The transverse speed of sound, minimum optical phonon frequency and longitudinal speed of sound of crystals that contain oxygen

Calculations with PET-OMAD-S, run in UPET, supply the transverse speed of sound, minimum optical phonon frequency and longitudinal speed of sound of the 11 crystals that contain oxygen in the table.

| crystal | structure | transverse speed of sound (km/s) | min. optical phonon at Γ (cm⁻¹) | longitudinal speed of sound (km/s) |
|---|---|---|---|---|
| Zr4C3O | Cmmm | 4.410 | 170 | 7.480 |
| CO2 | P4_32_12 | 6.592 | 167 | 9.947 |
| Li2TiMoO6 | R3 | 3.611 | 164 | 6.552 |
| SnSiO4 | I4_1/a | 3.432 | 154 | 6.996 |
| InHO2 | Pmn2_1 | 3.297 | 101 | 5.960 |
| VInO4 | Cmcm | 2.982 | 100 | 5.414 |
| Ba2GaSbO6 | P4/mmm | 3.584 | 100 | 6.034 |
| WMoO6 | P2_1 | 2.833 | 62 | 4.687 |
| Pb3As2O8 | C2 | 1.725 | 51 | 2.941 |
| HfWO4 | Pmmm | 2.637 | 42 | 5.803 |
| Rb3TaO8 | I-42m | 1.524 | 33 | 3.162 |

At the top of the range in minimum optical phonon frequency stands Zr4C3O with 170 cm⁻¹. At the bottom stands Rb3TaO8 with 33 cm⁻¹. The table shows a tendency for the minimum optical phonon frequency to increase along with the transverse speed of sound. Ba2GaSbO6 and InHO2 run against this trend: Ba2GaSbO6 has the higher transverse speed of sound (3.584 km/s against 3.297 km/s), yet its minimum optical phonon frequency is lower, 100 cm⁻¹ against 101 cm⁻¹.